The table lists 8 crystals of space group I-4m2 that contain germanium with their density and mean nearest-neighbour distance, calculated with MACE-MPA-0 in MACE 0.3.16. The column of mean atomic mass was obtained from the formula alone.

| crystal | density (g/cm³) | mean atomic mass (u) | mean nearest-neighbour distance (Å) |
|---|---|---|---|
| CeFeCoGe2 | 8.063 | 80.03 | 2.5104 |
| GaGe | 6.172 | 71.18 | 2.6884 |
| HfTiGe2O8 | 6.095 | 41.63 | 1.8117 |
| Sc2GeTe4 | 5.389 | 96.13 | 2.9204 |
| Sc2GeTe2Se2 | 5.114 | 82.24 | 2.8026 |
| Si3Ge5Sn2 | 4.677 | 68.48 | 2.4725 |
| Sc2GeTe2S2 | 4.550 | 68.84 | 2.7140 |
| YGeSbS4 | 4.125 | 58.79 | 2.7275 |

The mean nearest-neighbour distance and the mean atomic mass tend to increase together. Against the tendency, the mean atomic mass of YGeSbS4 is lower than that of CeFeCoGe2 (58.79 u against 80.03 u), although YGeSbS4 has the larger mean nearest-neighbour distance (2.7275 Å against 2.5104 Å). These results do not establish that every crystal listed can be made. Some have been described only on paper.